# Calculated volume per atom, density and minimum direct gap for crystals that contain zinc

Using CP2K, the volume per atom, density and minimum direct gap of the 17 crystals that contain zinc collected in this table were computed with rev-vdW-DF2.

```
crystal        structure  volume per atom (Å³)  density (g/cm³)  minimum direct gap (eV)
NaZn2AlTe4         I-42m                32.021            4.480                      1.1
Zn3Cd2Te4Se          R3m                30.848            5.439                      0.3
Zn2AlAuTe4         I-42m                30.161            5.954                      0.5
ZnTe            wurtzite                29.564            5.420                      0.9
ZnTe         zinc blende                29.530            5.426                      0.9
ZnSnS2             P-6m2                27.709            3.719                      0.7
ZnSe            P4_2/mnm                24.722            4.848                      1.1
Zn2TeS             P-4m2                24.568            4.907                      0.7
ZnCd3S4             P3m1                24.445            4.508                      1.0
ZnHgS2               R3m                23.131            5.924                      0.2
ZnHgS2              P3m1                23.127            5.925                      0.3
Zn3Cd2SeS4           R3m                22.980            4.539                      0.9
CdZnS2             P-4m2                22.841            4.397                      1.2
BaZn2P2            P-3m1                22.538            4.863                      0.6
Mg2Zn3SeS4           R3m                22.006            3.410                      1.4
Zn2CdS3            I-4m2                21.860            4.296                      1.4
ZnS            NiAs type                16.762            4.827                      1.4
```

Of all entries, Mg2Zn3SeS4 has the lowest density at 3.410 g/cm³, whereas Zn2AlAuTe4 reaches 5.954 g/cm³, the highest density listed. Crystals with a higher density tend to have a smaller minimum direct gap.

This does not hold for ZnSe compared with ZnSnS2. With a higher density, 4.848 g/cm³ versus 3.719 g/cm³, ZnSe nonetheless has a larger minimum direct gap, 1.1 eV versus 0.7 eV. Despite nearly equal density (4.907 g/cm³ for Zn2TeS, 4.827 g/cm³ for ZnS), these two crystals differ clearly in minimum direct gap (0.7 eV and 1.4 eV).